Computed formation energy and density of states near the Fermi level of selected crystals that contain bismuth

This file covers 10 crystals that contain bismuth. Their formation energy and density of states near the Fermi level are results of calculations with r2SCAN in GPAW, not measured values.

```json
[
  {"crystal": "Cd3BiSbAs2 (P-6m2)", "formation energy (eV/atom)": 0.142, "DOS within 0.2 eV of the Fermi level (states/eV per atom)": 0.19},
  {"crystal": "Au2Bi (cubic Laves)", "formation energy (eV/atom)": 0.018, "DOS within 0.2 eV of the Fermi level (states/eV per atom)": 0.22},
  {"crystal": "BaBi2 (Cmcm)", "formation energy (eV/atom)": -0.753, "DOS within 0.2 eV of the Fermi level (states/eV per atom)": 0.31},
  {"crystal": "Cu3Bi (Fm-3m)", "formation energy (eV/atom)": 0.349, "DOS within 0.2 eV of the Fermi level (states/eV per atom)": 0.32},
  {"crystal": "InCu3PdBi (P-6m2)", "formation energy (eV/atom)": 0.082, "DOS within 0.2 eV of the Fermi level (states/eV per atom)": 0.32},
  {"crystal": "Be3InBi2P (P-6m2)", "formation energy (eV/atom)": 0.166, "DOS within 0.2 eV of the Fermi level (states/eV per atom)": 0.33},
  {"crystal": "TiBiO3 (R-3c)", "formation energy (eV/atom)": -2.151, "DOS within 0.2 eV of the Fermi level (states/eV per atom)": 0.39},
  {"crystal": "MnPtBi (P4_2/mmc)", "formation energy (eV/atom)": -0.238, "DOS within 0.2 eV of the Fermi level (states/eV per atom)": 0.41},
  {"crystal": "BiSbSe3 (Immm)", "formation energy (eV/atom)": -0.060, "DOS within 0.2 eV of the Fermi level (states/eV per atom)": 0.42},
  {"crystal": "CuAu2Bi (Heusler)", "formation energy (eV/atom)": 0.239, "DOS within 0.2 eV of the Fermi level (states/eV per atom)": 0.48}
]
```

In this table, the formation energy and the density of states near the Fermi level show no clear relation. Within the table, the density of states near the Fermi level is highest for CuAu2Bi, at 0.48 states/eV per atom, and lowest for Cd3BiSbAs2, at 0.19 states/eV per atom.